# Calculated mean nearest-neighbour distance and surface energy of films that contain calcium

Using MACE at the MACE-MPA-0 level, we obtain the mean nearest-neighbour distance and surface energy for 8 films that contain calcium. The table below summarizes them.

```
crystal        crystal structure    film  mean nearest-neighbour distance (Å)  surface energy (J/m²)
CaPbB4C4(100)               I422   8.1 Å                                1.744                  2.174
CaB6(110)                  Pm-3m   5.8 Å                                1.856                  2.406
CaFe2P2(101)              I4/mmm  10.7 Å                                2.346                  1.598
CaMgS2(10-10)               R-3m   5.6 Å                                2.566                  0.810
CaBr2(001)                rutile   8.8 Å                                2.822                  0.287
CaSiGe(11-20)                R3m   7.8 Å                                2.608                  0.875
Ca2SnO4(100)                Pbam  11.5 Å                                2.155                  1.524
CaLiN(010)                  Pnma   3.6 Å                                2.023                  0.750
```

The mean nearest-neighbour distance and the surface energy largely run against each other: where the mean nearest-neighbour distance is larger, the surface energy is usually lower. CaFe2P2(101) and CaLiN(010) depart from the trend. With a mean nearest-neighbour distance of 2.346 Å, CaFe2P2(101) exceeds CaLiN(010) (2.023 Å), yet the surface energy of CaFe2P2(101), 1.598 J/m², is higher than that of CaLiN(010), 0.750 J/m². CaB6(110) shows the highest surface energy in the table (2.406 J/m²), while CaBr2(001) shows the lowest (0.287 J/m²).